Here are 14 films that contain magnesium. For each I give the ionisation energy and band gap as I calculated them at the SCAN level with VASP 6.6.1. The atomic positions and cells were taken from a prior PBEsol relaxation.

| crystal | crystal structure | film | ionisation energy (eV) | band gap (eV) |
|---|---|---|---|---|
| MgZn2Te3(11-20) | P3m1 | 8.7 Å | 5.623 | 2.421 |
| Mg4ZnO5(100) | C2/m | 12.9 Å | 4.413 | 0.475 |
| Mg2Si(110) | antifluorite | 4.5 Å | 3.866 | 0.748 |
| Mg2Ge(111) | antifluorite | 7.3 Å | 3.438 | 0.945 |
| MgO(001) | rock salt | 10.5 Å | 5.499 | 4.223 |
| MgSnO3(0001) | R-3 | 18.8 Å | 6.502 | 3.467 |
| MgGeAs2(010) | Pna2_1 | 12.6 Å | 5.416 | 1.251 |
| Mg2SeS(010) | Pmmn | 21.3 Å | 5.214 | 2.522 |
| Mg2AsI(11-20) | P3m1 | 8.2 Å | 5.072 | 1.696 |
| MgPbO3(11-20) | R3c | 10.8 Å | 7.275 | 1.095 |
| MgWO4(110) | I4_1/amd | 9.5 Å | 7.622 | 4.326 |
| CaMg2Bi2(0001) | P-3m1 | 22.8 Å | 3.822 | 0.808 |
| Mg2OsH6(111) | Fm-3m | 7.6 Å | 5.281 | 3.616 |
| MgGeN2(11-20) | P3m1 | 9.6 Å | 5.042 | 1.043 |

There is a loose tendency for crystals with a larger band gap to have a higher ionisation energy too. An exception I noticed is Mg2OsH6(111): its band gap of 3.616 eV is above the 1.095 eV of MgPbO3(11-20), but its ionisation energy, 5.281 eV, is lower than the 7.275 eV I get for MgPbO3(11-20).

Mg2Ge(111) and Mg4ZnO5(100) likewise do not fit. Although the band gap of Mg2Ge(111) is larger (0.945 eV versus 0.475 eV), Mg2Ge(111) has an ionisation energy of 3.438 eV, which is lower than the 4.413 eV I got for Mg4ZnO5(100). Split by whether they contain germanium, the crystals give mean band gaps of 1.080 eV (those 3) and 2.309 eV (the rest).